# Computed values of mean nearest-neighbour distance and band gap for films that contain magnesium

The following table gives calculated values for the mean nearest-neighbour distance and band gap of 16 films that contain magnesium. All values come from LDA calculations performed in the unnamed plane-wave code.

| crystal | crystal structure | film | mean nearest-neighbour distance (Å) | band gap (eV) |
|---|---|---|---|---|
| Mg2ZnCdO4(11-20) | P3m1 | 4.9 Å | 1.915 | 1.843 |
| MgSiO3(11-20) | R-3 | 7.1 Å | 1.754 | 3.567 |
| BaMg2(10-10) | P6_3/mmc | 11.2 Å | 3.248 | 0.000 |
| MgSnN2(11-20) | R3m | 10.1 Å | 2.001 | 0.187 |
| Mg2CdHg2Te3S2(010) | Cm | 4.4 Å | 2.529 | 2.013 |
| Mg2Al3Pb(11-20) | – | 9 Å, Pb at the surface | 2.814 | 0.000 |
| Mg2ZnAl3(11-20) | – | 9 Å, Zn at the surface | 2.713 | 0.000 |
| Mg2MnZn3S6(110) | – | 7 Å, Mg at the surface | 2.436 | 0.000 |
| Mg2Al3In(11-20) | – | 9 Å, In at the surface | 2.832 | 0.000 |
| MgCd3O4(10-10) | – | 12 Å, Mg at the surface | 2.040 | 0.551 |
| Mg4SiGe(101) | P4/mmm | 10.9 Å | 2.680 | 0.398 |
| MgV2O6(110) | C2/m | 9.6 Å | 1.728 | 2.497 |
| MgSnTeS(11-20) | R3m | 6.1 Å | 2.609 | 1.370 |
| MgAl(11-20) | – | 9 Å, Mg at the surface | 2.840 | 0.000 |
| Mg3Mn3Ir2(0001) | – | 8 Å, Mg at the surface | 2.414 | 0.000 |
| MgCdS2(11-20) | P3m1 | 4.0 Å | 2.368 | 2.840 |

A larger band gap is usually accompanied by a smaller mean nearest-neighbour distance in this table. Not every crystal fits. Mg2CdHg2Te3S2(010) has a larger band gap than MgSnN2(11-20) (2.013 eV against 0.187 eV), but a larger mean nearest-neighbour distance (2.529 Å against 2.001 Å).

Similarly, whereas Mg4SiGe(101) has a larger band gap than Mg3Mn3Ir2(0001) (0.398 eV and 0.000 eV respectively), the mean nearest-neighbour distance of Mg4SiGe(101) is larger than that of Mg3Mn3Ir2(0001), with values of 2.680 Å and 2.414 Å. At the upper end of the range of mean nearest-neighbour distances stands BaMg2(10-10) with 3.248 Å, and at the lower end MgV2O6(110) with 1.728 Å.